The following values are calculated, not measured: bulk modulus and transverse speed of sound for 12 crystals of space group P-3m1, obtained with PBEsol in Quantum ESPRESSO 7.5.

<table>
<tr><th>crystal</th><th>bulk modulus (GPa)</th><th>transverse speed of sound (km/s)</th></tr>
<tr><td>MgAl2C2</td><td>138.3</td><td>5.6</td></tr>
<tr><td>SrMg2N2</td><td>99.4</td><td>4.4</td></tr>
<tr><td>Al2GaInO6</td><td>205.2</td><td>4.2</td></tr>
<tr><td>Sr2CaO3</td><td>100.0</td><td>3.7</td></tr>
<tr><td>Be2CdN2</td><td>186.7</td><td>3.5</td></tr>
<tr><td>ZnBe2Cu3</td><td>151.7</td><td>2.9</td></tr>
<tr><td>ScInCu2O4</td><td>144.5</td><td>2.7</td></tr>
<tr><td>YGaCu2O4</td><td>134.7</td><td>2.5</td></tr>
<tr><td>Ca3Cd2Hg</td><td>38.1</td><td>2.0</td></tr>
<tr><td>La2Se3</td><td>51.6</td><td>1.7</td></tr>
<tr><td>KTlCl2</td><td>20.8</td><td>1.4</td></tr>
<tr><td>CsAu3Se2</td><td>13.5</td><td>0.9</td></tr>
</table>

The highest transverse speed of sound in the table belongs to MgAl2C2 (5.6 km/s), and the lowest to CsAu3Se2 (0.9 km/s). The bulk modulus and the transverse speed of sound broadly rise together. Crystals with a higher bulk modulus mostly also have a higher transverse speed of sound. This does not hold for ZnBe2Cu3 and SrMg2N2. Although the bulk modulus of ZnBe2Cu3 is higher (151.7 GPa compared with 99.4 GPa), its transverse speed of sound is lower (2.9 km/s compared with 4.4 km/s). Be2CdN2 and MgAl2C2 do not follow the tendency either. For Be2CdN2 the bulk modulus is higher (186.7 GPa, as opposed to 138.3 GPa for MgAl2C2), whereas its transverse speed of sound is lower, 3.5 km/s compared with 5.6 km/s.